The elastic constant C12, elastic constant C33, density of states near the Fermi level and density of crystals of space group I4mm, as calculated

The table below gives the elastic constant C12, elastic constant C33, density of states near the Fermi level and density of 10 crystals of space group I4mm, as calculated with PBEsol in Quantum ESPRESSO.

```
crystal,C12 (GPa),C33 (GPa),DOS within 0.2 eV of the Fermi level (states/eV per atom),density (g/cm³)
Hf2NbC2N,211,587,0.287,11.69
Ti2NbCN2,228,613,0.312,6.37
NbVMo,150,338,0.954,8.76
ZrHf2C2N,158,568,0.203,11.11
Hf2NbCN2,255,620,0.292,11.95
HfTaNbC3,225,687,0.311,11.91
WSiGe,136,458,0.156,11.17
TiTaMo,119,261,1.397,11.06
VSiGe,146,346,0.414,6.28
TiTaNbC3,219,689,0.325,9.30
```

The elastic constant C33 and the elastic constant C12 broadly rise together: the crystals with a higher elastic constant C33 mostly have a higher elastic constant C12. Against this tendency, WSiGe has a higher elastic constant C33 than NbVMo (458 GPa against 338 GPa) and still a lower elastic constant C12 (136 GPa against 150 GPa).